Comparing crystals of space group F-43m by minimum direct gaps

This page gives calculated minimum direct gaps for 10 crystals of space group F-43m. The calculations were done in VASP 6.6.1 at the HSE06 level. The structures used here come from an earlier relaxation with PBE. Unlike the other columns, the mean atomic mass needs no calculation beyond the formula.

\begin{tabular}{lrr}
\hline
crystal & minimum direct gap (eV) & mean atomic mass (u) \\
\hline
CaSO4 & 6.568 & 22.69 \\
TiSiO4 & 6.011 & 23.32 \\
CaCdCo4O8 & 3.683 & 36.87 \\
SrBIF4 & 5.877 & 43.05 \\
BaNaTiBiO6 & 1.976 & 51.32 \\
CsRbSnCl6 & 3.937 & 61.09 \\
CsRbHfCl6 & 5.572 & 67.73 \\
CsRbSnBr6 & 2.438 & 90.72 \\
HfTeS & 0.311 & 112.72 \\
CsRbSnI6 & 0.965 & 122.05 \\
\hline
\end{tabular}

On the whole, the mean atomic mass and the minimum direct gap move in opposite directions: a higher mean atomic mass tends to come with a smaller minimum direct gap. CsRbHfCl6 and CaCdCo4O8 do not follow this. The mean atomic mass of CsRbHfCl6 is higher (67.73 u versus 36.87 u), but its minimum direct gap of 5.572 eV is larger than the 3.683 eV of CaCdCo4O8. The largest minimum direct gap in the table belongs to CaSO4 (6.568 eV), the smallest minimum direct gap to HfTeS (0.311 eV). These results don't settle whether each crystal can be made. Some of them have only ever existed on paper.